# Young's modulus and c-axis lattice thermal conductivity at 300 K for a set of crystals of space group P3m1

Calculated with r2SCAN in the unnamed code, the Young's modulus and c-axis lattice thermal conductivity at 300 K of 15 crystals of space group P3m1 are summarized in the following table.

| crystal | Young's modulus (GPa) | c-axis lattice thermal conductivity at 300 K (W/(m K)) |
|---|---|---|
| AlGaIn4N6 | 174.10 | 36.94 |
| Si5Ge | 162.18 | 54.20 |
| Si7Ge5 | 153.65 | 32.23 |
| GaAlAs2 | 112.68 | 24.72 |
| Ga5InAs6 | 105.75 | 14.24 |
| Ga2InAs2P | 102.72 | 15.59 |
| Mg2ZnCdO4 | 100.53 | 8.08 |
| AlIn2AsP2 | 93.88 | 30.31 |
| Ga2InSbAs2 | 85.53 | 8.24 |
| In2AsP | 80.99 | 37.52 |
| Zn3TeS2 | 80.17 | 9.46 |
| GaIn2SbAs2 | 73.92 | 9.23 |
| Al3GaIn2Sb6 | 71.71 | 7.48 |
| Cd2HgS3 | 44.61 | 1.52 |
| ZnCd3Te2Se2 | 40.28 | 4.62 |

Si5Ge shows the highest c-axis lattice thermal conductivity at 300 K in the set, 54.20 W/(m K), and Cd2HgS3 the lowest, 1.52 W/(m K). Across the table, Young's modulus and c-axis lattice thermal conductivity at 300 K broadly rise together. One departure from this trend involves Ga5InAs6 and In2AsP: although the Young's modulus of Ga5InAs6 is higher (105.75 GPa versus 80.99 GPa), its c-axis lattice thermal conductivity at 300 K, 14.24 W/(m K), is lower than that of In2AsP, 37.52 W/(m K). A further exception is Mg2ZnCdO4 compared with Zn3TeS2: its Young's modulus is higher (100.53 GPa against 80.17 GPa), yet its c-axis lattice thermal conductivity at 300 K is lower (8.08 W/(m K) against 9.46 W/(m K)). A mean c-axis lattice thermal conductivity at 300 K of 4.74 W/(m K) is found for the 3 crystals that contain cadmium, and one of 23.35 W/(m K) for all others. In2AsP and Zn3TeS2 have nearly the same Young's modulus (80.99 GPa and 80.17 GPa) but clearly different c-axis lattice thermal conductivities at 300 K (37.52 W/(m K) and 9.46 W/(m K)).